## Calculated distance to the site's neighbours and change in volume per atom for point defects in crystals that contain titanium

Using UPET 0.3.1 with PET-MAD-S 1.6+D3(BJ), the distance to the site's neighbours and change in volume per atom were calculated for 6 point defects in crystals that contain titanium, and the results are collected in the table below.

```
crystal     crystal structure                      defect  mean distance to neighbours (Å)  change in volume (%)
Zr2TiSe4S2               P3m1  Ta-doped, cell of 36 atoms                            2.593                −1.385
Ba2TiSnO6               Fm-3m  Ga-doped, cell of 40 atoms                            2.050                −1.064
ZrHfTi2O8                  Cm                    16.7% Pd                            2.005                 0.506
TiSn3SeS7                P3m1  Bi-doped, cell of 36 atoms                            2.695                 0.652
TiZnAs2S8                  C2                     6.25% P                            2.091                 2.326
Zr2HfTiO8                Cmmm                      25% La                            2.314                 5.137
```

Among these crystals, the change in volume per atom is largest for Zr2HfTiO8 with 25% La (5.137 %) and smallest for Ta-doped Zr2TiSe4S2 (−1.385 %). No clear tendency links the distance to the site's neighbours to the change in volume per atom in these results.